Calculations with r2SCAN+rVV10 in the unnamed plane-wave code provide the work function, density of states near the Fermi level, mean nearest-neighbour distance and layer spacing of the 7 sheets that contain selenium gathered in the table below.

| crystal | form | work function (eV) | DOS within 0.2 eV of the Fermi level (states/eV per atom) | mean nearest-neighbour distance (Å) | layer spacing (Å) |
|---|---|---|---|---|---|
| TiNbSe | 2 layers | 4.434 | 0.6 | 2.654 | 9.866 |
| Bi3Se4 | 2 layers | 4.633 | 0.3 | 2.901 | 12.697 |
| Ti2TaSe6 | 2 layers | 5.185 | 0.4 | 2.554 | 6.171 |
| TaSnSe4 | 2 layers | 5.428 | 0.4 | 2.605 | 6.111 |
| TaMoSe4 | 5 layers | 5.689 | 0.5 | 2.552 | 6.431 |
| CrSe2 | parallel, Se over a deeper Se | 6.057 | 0.6 | 2.485 | 5.772 |
| Hf3SnSe8 | 2 layers | 6.095 | 0.1 | 2.677 | 6.269 |

The density of states near the Fermi level broadly moves against the mean nearest-neighbour distance, so that crystals whose mean nearest-neighbour distance is larger tend to have a density of states near the Fermi level that is lower. Compare TiNbSe and Ti2TaSe6. Although the mean nearest-neighbour distance of TiNbSe is larger (2.654 Å against 2.554 Å), its density of states near the Fermi level (0.6 states/eV per atom) is higher than the 0.4 states/eV per atom of Ti2TaSe6.